## Calculated minimum direct gap, electron affinity and ionisation energy for films that contain oxygen

Calculations with vdW-DF-cx in VASP give the minimum direct gap, electron affinity and ionisation energy of the 14 films that contain oxygen shown in the table. All structures had been relaxed with PBEsol before these calculations were made.

| crystal | crystal structure | film | minimum direct gap (eV) | electron affinity (eV) | ionisation energy (eV) |
|---|---|---|---|---|---|
| La5Bi5S2O18(001) | – | 10 Å, S at the surface | 0.3 | 5.652 | 5.9 |
| SnO2(001) | rutile | 8.0 Å | 0.6 | 5.963 | 6.6 |
| Cu2O(111) | Pn-3m | 7.3 Å | 0.6 | 4.330 | 5.0 |
| LaBiO4(001) | – | 10 Å, O at the surface | 0.7 | 5.247 | 5.9 |
| TiGeO4(010) | Cmmm | 16.1 Å | 1.1 | 6.666 | 7.7 |
| SnSiO4(100) | P-42_1m | 8.9 Å | 2.0 | 5.779 | 7.8 |
| ZrTiO4(001) | P2/c | 10.2 Å | 2.3 | 3.906 | 6.2 |
| KLaTi2O6(100) | I-42m | 10.9 Å | 2.4 | 3.835 | 6.3 |
| SiGeO4(010) | P2_1/c | 4.3 Å | 3.2 | 5.551 | 8.8 |
| TiO2(10-11) | P3_221 | 7.8 Å | 3.5 | 4.545 | 8.0 |
| ZrO2(100) | P4_2/nmc | 3.6 Å | 3.6 | 2.688 | 6.2 |
| HfTiO4(100) | Pmn2_1 | 7.8 Å | 3.9 | 3.560 | 7.5 |
| CsCNO(100) | Pnma | 11.7 Å | 4.0 | 1.853 | 5.9 |
| SiO2(100) | rutile | 10.5 Å | 4.8 | 3.970 | 8.7 |

As a rule, though not without exception, a crystal with a larger minimum direct gap has a smaller electron affinity. An exception: SnSiO4(100) has a larger minimum direct gap than Cu2O(111) (2.0 eV and 0.6 eV), but the electron affinity of SnSiO4(100), 5.779 eV, is larger than that of Cu2O(111), 4.330 eV. Reading down the minimum direct gap column, the largest value is that of SiO2(100), 4.8 eV, and the smallest value is that of La5Bi5S2O18(001), 0.3 eV. For the 3 entries that contain lanthanum, the minimum direct gap averages 1.1 eV. For all other entries it averages 2.7 eV.